Computed maximum atomic spin moment and formation energy, crystals that contain selenium

The table below gives calculated maximum atomic spin moment and formation energy for 9 crystals that contain selenium, obtained with PBE+U as implemented in VASP. The mean atomic mass is not a calculated result. It follows directly from the chemical formula.

| crystal | structure | max. spin moment of an atom (μB) | mean atomic mass (u) | formation energy (eV/atom) |
|---|---|---|---|---|
| CoSeO3F | P2_1/c | 3.11 | 34.1 | −1.46 |
| CsMnSe2O8 | C2 | 3.94 | 39.5 | −1.50 |
| RbGdSiSe4 | P2_12_12_1 | 6.88 | 83.8 | −1.51 |
| K2CoSe2O6 | C2/m | 2.74 | 35.6 | −1.62 |
| CsVSe2O8 | P321 | 1.87 | 39.1 | −1.62 |
| Ba2CoSeO6 | I4/mmm | 2.66 | 50.9 | −2.05 |
| Gd2SeS2 | Pnma | 6.87 | 91.5 | −2.26 |
| SrEu4Se5 | C2/m | 6.73 | 109.0 | −2.28 |
| Sr2MnSeO6 | C2/m | 4.50 | 40.5 | −2.29 |

At 6.88 μB, the maximum atomic spin moment of RbGdSiSe4 is the largest in the table, whereas that of CsVSe2O8, at 1.87 μB, is the smallest. As a rule, though not without exception, a larger maximum atomic spin moment is accompanied by a higher mean atomic mass in this set. The trend does not hold for CoSeO3F and CsVSe2O8. Although CoSeO3F has the larger maximum atomic spin moment of the two (3.11 μB versus 1.87 μB), its mean atomic mass of 34.1 u is lower than that of CsVSe2O8 (39.1 u).